Below are 6 aluminium interstitials in crystals that contain phosphorus. For each one the table gives the defect formation energy and maximum gap near the Fermi level, as calculated with r2SCAN in GPAW 26.7.0.

```
crystal     crystal structure                             defect  defect formation energy (eV)  max. gap near the Fermi level (eV)
Al5SbAs3P                  Cm  Al interstitial, cell of 31 atoms                          3.52                               0.322
Al2PN                     R3m  Al interstitial, cell of 29 atoms                          2.57                               0.381
Al5AsP4                   I-4  Al interstitial, cell of 41 atoms                          4.49                               1.724
Al3As2P                 I-4m2  Al interstitial, cell of 31 atoms                          4.38                               1.543
Al4InAs2P3                R3m  Al interstitial, cell of 31 atoms                          3.51                               0.597
Al4SbP3                    Cm  Al interstitial, cell of 33 atoms                          3.53                               0.608
```

Of all entries, the Al interstitial in Al5AsP4 has the highest defect formation energy at 4.49 eV, and the Al interstitial in Al2PN has the lowest defect formation energy at 2.57 eV. On the whole, defect formation energy and maximum gap near the Fermi level go together here: where the defect formation energy is higher, the maximum gap near the Fermi level is usually larger too. Exceptions exist. For the Al interstitial in Al5SbAs3P, the defect formation energy is 3.52 eV and the maximum gap near the Fermi level 0.322 eV, for the Al interstitial in Al2PN they are 2.57 eV and 0.381 eV, so the defect formation energy of the Al interstitial in Al5SbAs3P is higher while its maximum gap near the Fermi level is smaller.

All defects are neutral, and their energies refer to atoms exchanged with the pure elements.